I ran MACE-MPA-0 calculations in MACE 0.3.16 for 12 crystals that contain oxygen, and the table gives the density, minimum optical phonon frequency, maximum zone-centre phonon frequency without LO shift and volume per atom that came out of them.

| crystal | density (g/cm³) | min. optical phonon at Γ (cm⁻¹) | max. phonon at Γ, no LO shift (cm⁻¹) | volume per atom (Å³) |
|---|---|---|---|---|
| NbSi2GeO8 (Pm) | 5.1 | 138 | 849 | 9.56 |
| TiO2 (P2_1/c) | 4.4 | 99 | 727 | 9.97 |
| Ti2MoSnO8 (Immm) | 5.2 | -126 | 716 | 11.63 |
| SrTi2SnO6 (I-42m) | 5.4 | -155 | 768 | 12.29 |
| Ba3LaTaAl3O12 (Amm2) | 6.6 | 74 | 735 | 12.57 |
| Hf2Sn3O10 (Cmmm) | 7.6 | 62 | 730 | 12.65 |
| Ga2Cd3O6 (R3m) | 6.3 | 27 | 548 | 13.79 |
| BaIn2SnO6 (P4/mmm) | 6.5 | -196 | 642 | 14.87 |
| BaZr2PbO6 (I-42m) | 6.9 | -68 | 743 | 15.00 |
| Hf2In2O7 (C2/m) | 6.8 | 46 | 824 | 15.61 |
| CaSeO4 (P6_222) | 2.9 | 41 | 849 | 17.20 |
| Ca4Bi2O (I4/mmm) | 5.1 | 59 | 275 | 27.40 |

As far as this table goes, the minimum optical phonon frequency does not follow the density in any recognisable way. Where you see a negative phonon frequency in the table, read it as an imaginary frequency. It shows that the structure is not stable in this form.